Defect formation energy, maximum gap near the Fermi level and maximum shift of a host atom across point defects in crystals that contain caesium

The table lists defect formation energy, maximum gap near the Fermi level and maximum shift of a host atom for 17 point defects in crystals that contain caesium, calculated with PBEsol in the unnamed plane-wave code.

| crystal | crystal structure | defect | defect formation energy (eV) | max. gap near the Fermi level (eV) | max. shift of a host atom (Å) |
|---|---|---|---|---|---|
| Cs3RbF4 | Pm-3m | F vacancy (next to 6 Cs), cell of 31 atoms | 6.013 | 4.654 | 0.08 |
| Cs2LiGaF6 | P-3m1 | F vacancy, cell of 29 atoms | 5.523 | 3.985 | 0.29 |
| CsCN | Amm2 | C-on-N antisite, cell of 36 atoms | 4.814 | 3.003 | 0.11 |
| CsAs4F13 | I-4 | F vacancy (site 2 of 4), cell of 35 atoms | 4.288 | 2.517 | 0.20 |
| CsCuC2 | P4_2/mmc | C vacancy, cell of 31 atoms | 3.851 | 1.041 | 0.59 |
| Cs3NbO8 | I-42m | Cs vacancy (8-fold site), cell of 47 atoms | 3.651 | 2.773 | 0.16 |
| CsVBr3 | P6_3/mmc | Br vacancy, cell of 29 atoms | 3.347 | 0.240 | 0.10 |
| Cs3Rb3IBr2Cl3 | Cmm2 | Rb interstitial, cell of 37 atoms | 2.984 | 4.044 | 1.41 |
| CsKTl2O2 | P-1 | K vacancy, cell of 35 atoms | 2.285 | 1.316 | 0.27 |
| Cs5RbCl6 | P-3m1 | H interstitial, cell of 37 atoms | 2.236 | 2.440 | 0.05 |
| Cs2PtCl3F3 | Fmm2 | Cl vacancy (site 2 of 2), cell of 35 atoms | 2.123 | 1.040 | 0.18 |
| Cs2YAgBr6 | Fm-3m | Cs interstitial, cell of 31 atoms | 1.551 | 2.847 | 0.67 |
| ThCs2Cl6 | P-3m1 | Cl interstitial, cell of 28 atoms | 1.069 | 4.245 | 0.46 |
| CsRb3H4 | Pm-3m | H interstitial, cell of 33 atoms | 0.982 | 1.543 | 0.43 |
| Cs2AlAgCl6 | Fm-3m | Ag vacancy, cell of 39 atoms | 0.803 | 2.606 | 0.10 |
| CsCl | CsCl type | F interstitial, cell of 33 atoms | −0.567 | 4.210 | 0.41 |
| CsKAg4IBrCl4 | Pm | Li interstitial, cell of 25 atoms | −0.982 | 1.412 | 1.43 |

The F vacancy in Cs3RbF4 has the largest maximum gap near the Fermi level, 4.654 eV. The Br vacancy in CsVBr3 has the smallest, 0.240 eV. The table gives no clear connection between maximum gap near the Fermi level and defect formation energy. All defects are neutral. Their energies refer to atoms exchanged with the pure elements.